**Calculated minimum direct gap and effective electron mass of crystals that contain nitrogen**

The table lists the calculated minimum direct gap and effective electron mass of 10 crystals that contain nitrogen. All values were obtained with PBE in Quantum ESPRESSO. Prior to these calculations, all structures had been relaxed with PBEsol.

| crystal | structure | minimum direct gap (eV) | electron mass (mₑ) |
|---|---|---|---|
| MgSiN2 | I-42d | 3.7 | 0.4 |
| ScAl2Ga2N5 | R3m | 2.6 | 0.2 |
| Zr3Si3N8 | R3 | 2.5 | 1.1 |
| YAl2N3 | Cmc2_1 | 2.5 | 0.6 |
| Hf3Si3N8 | Pm | 2.3 | 0.5 |
| YScInN3 | P3m1 | 2.0 | 0.5 |
| Sc2AlN3 | C2/m | 1.3 | 0.3 |
| YAlN2 | Pm | 1.0 | 0.4 |
| YAl2InN4 | P4/mmm | 0.9 | 0.2 |
| Sc2AlN3 | Cmc2_1 | 0.8 | 0.5 |

When the crystals are compared by effective electron mass, no consistent trend in the minimum direct gap is observed. The mean effective electron mass amounts to 0.7 mₑ for the 3 crystals that contain silicon and to 0.4 mₑ for all other crystals in the table.